### Data brief: electron affinity, band gap and ionisation energy of films with (010) faces

The table lists the electron affinity, band gap and ionisation energy of 6 films with (010) faces, calculated with PBEsol in CP2K 2026.2. The crystal structures had been relaxed with HSE06 before these calculations.

| crystal | crystal structure | film | electron affinity (eV) | band gap (eV) | ionisation energy (eV) |
|---|---|---|---|---|---|
| La2SeNF(010) | C2/m | 8.1 Å | 2.1 | 1.87 | 3.94 |
| Sr2ZnBiP(010) | P2_1/m | 4.5 Å | 2.9 | 1.12 | 4.06 |
| Ba3MoO6(010) | C2/m | 6.0 Å | 1.8 | 2.63 | 4.39 |
| SrZnO2(010) | Pnma | 6.6 Å | 3.3 | 1.77 | 5.04 |
| CdGeN2(010) | Pna2_1 | 6.9 Å | 4.7 | 1.04 | 5.69 |
| HfO2(010) | Pnma | 9.9 Å | 3.6 | 3.85 | 7.40 |

Where the electron affinity was larger, the ionisation energy was usually higher too. La2SeNF(010) (electron affinity 2.1 eV, ionisation energy 3.94 eV) and Ba3MoO6(010) (electron affinity 1.8 eV, ionisation energy 4.39 eV) did not fit: the crystal with the larger electron affinity had the lower ionisation energy. The ionisation energy was highest for HfO2(010), with 7.40 eV, and lowest for La2SeNF(010), with 3.94 eV.